### Density, volume per atom and effective electron mass of crystals that contain tin

The table lists the density, volume per atom and effective electron mass of 7 crystals that contain tin, as calculated with r2SCAN+D3(BJ) in VASP 6.6.1.

| crystal | density (g/cm³) | volume per atom (Å³) | electron mass (mₑ) |
|---|---|---|---|
| ZnSnO3 (R3m) | 6.6 | 11.713 | 0.14 |
| MgSnO3 (P4mm) | 4.7 | 13.530 | 0.25 |
| Si3SnC4 (Pmm2) | 4.5 | 11.462 | 0.29 |
| MgSnO3 (R32) | 5.7 | 11.136 | 0.29 |
| MgZnSn2O4 (P4mm) | 5.7 | 14.329 | 0.37 |
| SnPbS4 (P3m1) | 5.3 | 23.690 | 0.41 |
| ZnSn7O8 (Pmm2) | 6.2 | 17.163 | 0.41 |

Crystals with a larger volume per atom tend to have a larger effective electron mass as well. An exception is formed by ZnSnO3 and MgSnO3 (R32): ZnSnO3 has the larger volume per atom (11.713 Å³ against 11.136 Å³), yet its effective electron mass is smaller (0.14 mₑ against 0.29 mₑ).